Mean nearest-neighbour distance, Grüneisen parameter and bulk modulus of crystals of space group P-4m2

We take 8 crystals of space group P-4m2 and compare their mean nearest-neighbour distance, Grüneisen parameter and bulk modulus, calculated with LDA using Quantum ESPRESSO.

| crystal | mean nearest-neighbour distance (Å) | Grüneisen parameter at 300 K | bulk modulus (GPa) |
|---|---|---|---|
| Al2AsP | 2.382 | 0.5 | 83 |
| Li2Al2SiGe | 2.532 | 1.1 | 66 |
| AlBP2 | 2.096 | 0.6 | 120 |
| Be2TeS | 2.196 | 0.9 | 79 |
| In2AsP | 2.551 | 0.6 | 65 |
| GaInAs2 | 2.489 | 0.7 | 66 |
| AlInAs2 | 2.490 | 0.6 | 68 |
| Be2TeSe | 2.277 | 0.9 | 73 |

The highest bulk modulus belongs to AlBP2, at 120 GPa, and the lowest bulk modulus to In2AsP, at 65 GPa. Mean nearest-neighbour distance and bulk modulus roughly move against each other: where the mean nearest-neighbour distance is larger, the bulk modulus is mostly lower. Al2AsP breaks this: its mean nearest-neighbour distance is larger than that of Be2TeS, 2.382 Å against 2.196 Å, yet its bulk modulus is higher, 83 GPa against 79 GPa.